## Crystals of space group I4_1/amd and their calculated band gaps

The table below contains 9 crystals of space group I4_1/amd, together with their band gaps as calculated in Quantum ESPRESSO with PBE. The geometries used here come from a relaxation carried out beforehand with PBEsol. The mean atomic mass follows from the chemical formula alone and is not a result of the calculations.

```
crystal  band gap (eV)  mean atomic mass (u)
W2N                0.0                   127
HfO2               4.6                    70
HfSnO4             2.6                    60
LaPO4              5.1                    39
Ti2N               0.0                    37
GeO2               2.4                    35
YPO4               6.1                    31
Fe2PO5             0.0                    28
ScPO4              4.7                    23
```

The mean atomic mass and the band gap show no clear relation in this table. For ScPO4 4.7 eV, YPO4 6.1 eV, LaPO4 5.1 eV, where one element is replaced by the next one down its group, the band gap does not follow a single direction.